**Band gaps for a set of crystals of space group Cm**

We consider 19 crystals of space group Cm. Their band gaps, given in the table, are results of LDA calculations carried out in GPAW 26.7.0. It should be mentioned that the crystal structures had been relaxed with r2SCAN+D3(BJ) before these values were calculated. Unlike the other columns, the mean atomic mass is not calculated but obtained from the formula of each crystal.

```
crystal       mean atomic mass (u)  band gap (eV)
ReMoTe4                      132.1           0.00
TiPtTe2Se2                   109.3           0.00
W2Se3S                       106.1           0.95
Ga5InTe6                     102.4           0.24
W4Se5S3                      102.2           0.90
ReMoSe4                       99.7           0.00
ZrHfTiTe2Se4                  98.7           0.00
PtSn2Se5S                     95.5           0.83
W2SnSe2S4                     85.8           0.33
Sn2Se3S                       84.4           0.63
NbMoSe4                       84.1           0.00
Ga4Te2SeS                     80.6           0.48
Ga3InSe4                      80.0           0.49
Ga3In3Se4S2                   77.8           0.55
Pt2Sn2SeS7                    77.6           0.92
HfPtSnS6                      76.1           1.09
WSnS4                         71.8           0.00
ReMoS4                        68.4           0.00
Mo2SeS3                       61.2           0.77
```

- No consistent connection between the mean atomic mass and the band gap can be discerned in these data.
- Although the mean atomic mass of Sn2Se3S, 84.4 u, is close to that of NbMoSe4, 84.1 u, their band gaps differ clearly: 0.63 eV against 0.00 eV.
- The mean band gap is 0.62 eV among the 12 crystals that contain sulfur and 0.10 eV among the rest.

Measured band gaps are usually larger than those calculated with LDA.